Computed density, formation energy and volume per atom, crystals of space group P-62m

This table gives calculated density, formation energy and volume per atom of 11 crystals of space group P-62m. The calculations were done with PBE in VASP. Mean atomic masses are taken from the formulas, not from the calculations.

| crystal | density (g/cm³) | formation energy (eV/atom) | volume per atom (Å³) | mean atomic mass (u) |
|---|---|---|---|---|
| Cs5AgSe3 | 3.898 | -0.8724 | 47.774 | 112.1 |
| K5CuS3 | 1.999 | -0.8349 | 32.787 | 39.5 |
| Zr10Al3Sb3 | 6.474 | -0.5809 | 21.777 | 84.9 |
| Zr6FeTe2 | 7.458 | -0.5422 | 21.234 | 95.4 |
| CaAgP | 4.910 | -0.7756 | 20.172 | 59.6 |
| Zr6Ga2Co | 6.913 | -0.4172 | 19.902 | 82.9 |
| Ti6Si2B | 4.446 | -0.6590 | 14.699 | 39.4 |
| Mo4P2C | 8.120 | -0.3973 | 13.373 | 65.4 |
| Ni6Sn2B | 8.719 | -0.1739 | 12.705 | 66.7 |
| Fe2As | 8.213 | -0.0663 | 12.577 | 62.2 |
| TaNb2N3 | 10.542 | -1.1244 | 10.732 | 68.1 |

For most crystals, the higher the density, the smaller the volume per atom. The trend does not always hold. Zr6FeTe2 has a higher density than Ti6Si2B (7.458 g/cm³ against 4.446 g/cm³), yet its volume per atom is larger: 21.234 Å³ compared with 14.699 Å³. Density is mean atomic mass over volume per atom. For Zr6FeTe2, the mean atomic mass is 95.4 u, against 39.4 u for Ti6Si2B. This is why Zr6FeTe2 is the denser of the two, even though its atoms take up more room. The largest volume per atom belongs to Cs5AgSe3 with 47.774 Å³, the smallest volume per atom to TaNb2N3 with 10.732 Å³.